The table below lists the bulk modulus and elastic constant C11 of 14 crystals of space group R3m that contain oxygen, calculated at the PBE level with the unnamed plane-wave code.

| crystal | bulk modulus (GPa) | C11 (GPa) |
|---|---|---|
| RbLuSO | 57.55 | 119 |
| ZnCdO2 | 104.05 | 141 |
| HgSnCO | 97.93 | 164 |
| ZnInTlO4 | 122.16 | 180 |
| KNbO3 | 98.93 | 195 |
| ZnGaTlO4 | 139.59 | 195 |
| AlInCdO4 | 146.80 | 200 |
| ScZnTlO4 | 130.41 | 203 |
| ZnAlTlO4 | 148.38 | 207 |
| TiZnCO | 89.70 | 237 |
| Zn2AlGaIn2O8 | 158.97 | 238 |
| MgAlInO4 | 154.88 | 240 |
| GaInO3 | 168.00 | 261 |
| AlInO3 | 181.97 | 285 |

For bulk modulus, the extremes are AlInO3 at 181.97 GPa and RbLuSO at 57.55 GPa, the former being the highest and the latter the lowest in the table. A higher elastic constant C11 tends to go with a higher bulk modulus, although not in every case. This does not hold for every pair. TiZnCO has the higher elastic constant C11 (237 GPa against 195 GPa for ZnGaTlO4), yet its bulk modulus is lower: 89.70 GPa against 139.59 GPa. It should be borne in mind that some of these crystals exist only on paper, and the calculations do not establish whether all of them can be made.